r2SCAN calculations in VASP give the Fermi velocity and maximum atomic spin moment shown below for 12 crystals that contain manganese. These calculations use structures relaxed with PBE.

```
crystal,structure,mean Fermi velocity (×10⁵ m/s),max. spin moment of an atom (μB)
Mn3Co,P4/mmm,2.79,3.405
MnFe2Ni,P2/m,2.98,3.309
MnO,P4_2/mmc,3.29,3.649
Mn2CoNi,P4/mmm,3.31,3.482
NbMnP2,P-3m1,3.63,2.697
MnFe2Ni,Pmmm,3.74,3.404
MnW,R-3m,4.26,2.802
MnAl2Ni,P4/mmm,4.72,2.873
MnNi2Sb,Heusler,4.78,3.925
MnAl,P4/mmm,4.90,2.739
MnAl2Ag,P4/mmm,5.86,2.899
MnPd,P4/mmm,8.15,4.160
```

In this set, the Fermi velocity does not follow the maximum atomic spin moment in any clear way. Values of maximum atomic spin moment run from 2.697 μB (NbMnP2) up to 4.160 μB (MnPd). Mean maximum atomic spin moment: 2.837 μB for the 3 crystals that contain aluminium, 3.426 μB for the others.